### Table of elastic constant C11, longitudinal speed of sound and bulk modulus for crystals of four elements

Calculated quantities: elastic constant C11, longitudinal speed of sound and bulk modulus. Set: 7 crystals of four elements. Method: PET-OMat-S+D3(BJ). Program: UPET.

```
crystal     structure  C11 (GPa)  longitudinal speed of sound (km/s)  bulk modulus (GPa)
Cd3HgTe3S         R3m       63.1                                2.94                36.0
Al2GaAsP2       I-4m2      150.4                                6.41                80.6
SrAlGeH          P3m1      142.9                                5.18                52.7
AlGa3In2N6       P31m      283.7                                6.75               158.9
Rb4CdAsP          R3m       25.2                                2.65                14.5
Cs2NaYCl6       Fm-3m       40.6                                3.30                20.2
Ga2CdGeAs4      I-42m       89.2                                4.33                60.8
```

Longitudinal speed of sound ranges from 2.65 km/s for Rb4CdAsP to 6.75 km/s for AlGa3In2N6. In general, where the elastic constant C11 is higher, the longitudinal speed of sound is higher too. The tendency does not hold for Cd3HgTe3S compared with Cs2NaYCl6. Although the elastic constant C11 of Cd3HgTe3S is higher (63.1 GPa against 40.6 GPa), its longitudinal speed of sound, 2.94 km/s, is lower than the 3.30 km/s of Cs2NaYCl6. The 3 crystals that contain aluminium have a mean longitudinal speed of sound of 6.11 km/s. The others have a mean of 3.30 km/s.